The following data cover 10 films that contain tellurium. For each crystal they give the mean nearest-neighbour distance and surface energy, calculated with SevenNet-0+D3(BJ) in SevenNet.

```
crystal            crystal structure   film  mean nearest-neighbour distance (Å)  surface energy (J/m²)
Zn6Te5Se(100)                     C2  6.4 Å                                 2.54                    0.4
ZnCdTeSe(11-20)                  R3m  6.6 Å                                 2.52                    0.4
CdTe(10-10)                 wurtzite  4.0 Å                                 2.78                    0.3
RhAsTe(001)                    P2_13  9.2 Å                                 2.48                    1.1
FeTeSe(100)                   Pmn2_1  3.7 Å                                 2.36                    0.9
Zn5Te2Se2S(11-20)                R3m  4.1 Å                                 2.42                    0.4
ZnHg2Te2Se(100)                I-4m2  9.0 Å                                 2.62                    0.3
ZnCdTe2(11-20)                  P3m1  6.6 Å                                 2.66                    0.3
CsLiTeO4(100)                    I-4  9.1 Å                                 2.02                    0.4
ZnTe(10-10)                 wurtzite  3.7 Å                                 2.58                    0.3
```

The data show a tendency for the surface energy and the mean nearest-neighbour distance to move in opposite directions. A crystal with a higher surface energy mostly has a smaller mean nearest-neighbour distance. RhAsTe(001) runs against this tendency when compared with CsLiTeO4(100). Its surface energy is higher, with 1.1 J/m² as opposed to 0.4 J/m². Its mean nearest-neighbour distance, however, is larger, with 2.48 Å as opposed to 2.02 Å. The mean nearest-neighbour distance ranges from 2.02 Å for CsLiTeO4(100) to 2.78 Å for CdTe(10-10).